# Formation energy and mean nearest-neighbour distance for crystals of space group R-3m

The table holds calculated formation energy and mean nearest-neighbour distance. It covers 10 crystals of space group R-3m. The method is PET-OMAD-S, and the program is UPET.

```json
[
  {"crystal": "BaPb3Se2S2", "formation energy (eV/atom)": -0.89, "mean nearest-neighbour distance (Å)": 3.04},
  {"crystal": "HfSnSe4", "formation energy (eV/atom)": -0.63, "mean nearest-neighbour distance (Å)": 2.78},
  {"crystal": "NaHg", "formation energy (eV/atom)": -0.17, "mean nearest-neighbour distance (Å)": 3.18},
  {"crystal": "HgZnTe2", "formation energy (eV/atom)": -0.11, "mean nearest-neighbour distance (Å)": 2.87},
  {"crystal": "GaCuTe2", "formation energy (eV/atom)": -0.10, "mean nearest-neighbour distance (Å)": 2.76},
  {"crystal": "TaMo3", "formation energy (eV/atom)": -0.08, "mean nearest-neighbour distance (Å)": 2.73},
  {"crystal": "Mg3In2", "formation energy (eV/atom)": -0.04, "mean nearest-neighbour distance (Å)": 3.02},
  {"crystal": "WMo3", "formation energy (eV/atom)": 0.00, "mean nearest-neighbour distance (Å)": 2.72},
  {"crystal": "Si4Sn", "formation energy (eV/atom)": 0.11, "mean nearest-neighbour distance (Å)": 2.39},
  {"crystal": "Ge3SnC4", "formation energy (eV/atom)": 0.60, "mean nearest-neighbour distance (Å)": 1.80}
]
```

A higher formation energy tends to go with a smaller mean nearest-neighbour distance. Compare Mg3In2 with HfSnSe4. The formation energy of Mg3In2, -0.04 eV/atom, is higher than the -0.63 eV/atom of HfSnSe4. The mean nearest-neighbour distance of Mg3In2, 3.02 Å, is larger than the 2.78 Å of HfSnSe4. This goes against the tendency. The mean nearest-neighbour distance ranges from 1.80 Å for Ge3SnC4 to 3.18 Å for NaHg.